Calculated gap between filled and empty levels and defect formation energy for point defects in crystals that contain nitrogen

The table below lists the gap between filled and empty levels and defect formation energy of 13 point defects in crystals that contain nitrogen, all calculated with PBEsol in VASP 6.6.1.

```
crystal     crystal structure                                                                              defect  gap between filled and empty levels (eV)  defect formation energy (eV)
Ge2N2O                 Cmc2_1                                                    O interstitial, cell of 31 atoms                                      2.16                           0.8
Sc5InN6                  Cmmm                                                    H interstitial, cell of 25 atoms                                      0.00                           1.0
Al5GaN6                  P3m1                                                    O interstitial, cell of 49 atoms                                      3.43                           1.2
Mg4HfN4                 P-43m                                                    N interstitial, cell of 37 atoms                                      0.10                           1.6
Sc3Al2InN6               P3m1                                           N vacancy (site 4 of 6), cell of 47 atoms                                      0.00                           1.8
Ge3Sn3N8                   Pm                                           N vacancy (site 2 of 8), cell of 27 atoms                                      0.00                           1.9
YSc2InN4                 P2/m                            N vacancy (next to 2 In, 3 Sc and 1 Y), cell of 31 atoms                                      0.00                           2.4
Sc2AlInN4                Pmm2  N vacancy (site 2 of 4), −1.6% biaxial strain in the (001) plane, cell of 31 atoms                                      0.00                           2.6
AlGaIn4N6                P3m1                                                   Ga interstitial, cell of 37 atoms                                      0.00                           3.4
Sc6InN7                  C2/m                                   In-on-Sc antisite (site 3 of 3), cell of 28 atoms                                      0.65                           4.8
AlIn2N3                  P3m1                                          In vacancy (site 3 of 4), cell of 35 atoms                                      0.02                           6.5
Al5BN6                     R3                                          Al vacancy (site 2 of 3), cell of 47 atoms                                      0.50                           8.3
ScAl2N3                  P3m1                                    N-on-Al antisite (site 2 of 2), cell of 24 atoms                                      0.44                           8.7
```

The gap between filled and empty levels does not follow the defect formation energy in any obvious way in this set. The defect formation energy ranges from 0.8 eV for the O interstitial in Ge2N2O up to 8.7 eV for the N-on-Al antisite in ScAl2N3.